The table lists the ionisation energy and band gap of 6 films that contain aluminium, calculated with PBE in Quantum ESPRESSO.

| crystal | crystal structure | film | ionisation energy (eV) | band gap (eV) |
|---|---|---|---|---|
| Al2O3(0001) | R-3c | 8.8 Å | 6.575 | 4.7 |
| Al2InP2N(010) | – | 12 Å, N at the surface | 4.796 | 0.5 |
| Al2Ga3Sb3As2(11-20) | R3m | 4.3 Å | 5.074 | 1.3 |
| AlGa2SbPN(010) | – | 7 Å, Sb at the surface | 5.120 | 1.5 |
| AlAs(11-20) | wurtzite | 8.1 Å | 5.522 | 1.7 |
| YAl2GaO6(0001) | – | 9 Å, Y at the surface | 2.237 | 1.1 |

The largest band gap in the table is found for Al2O3(0001) (4.7 eV), the smallest for Al2InP2N(010) (0.5 eV). Crystals with a larger band gap tend to have a higher ionisation energy as well. Against this tendency, the ionisation energy of YAl2GaO6(0001) (2.237 eV) is lower than that of Al2InP2N(010) (4.796 eV), even though the band gap of YAl2GaO6(0001) (1.1 eV) is larger than that of Al2InP2N(010) (0.5 eV).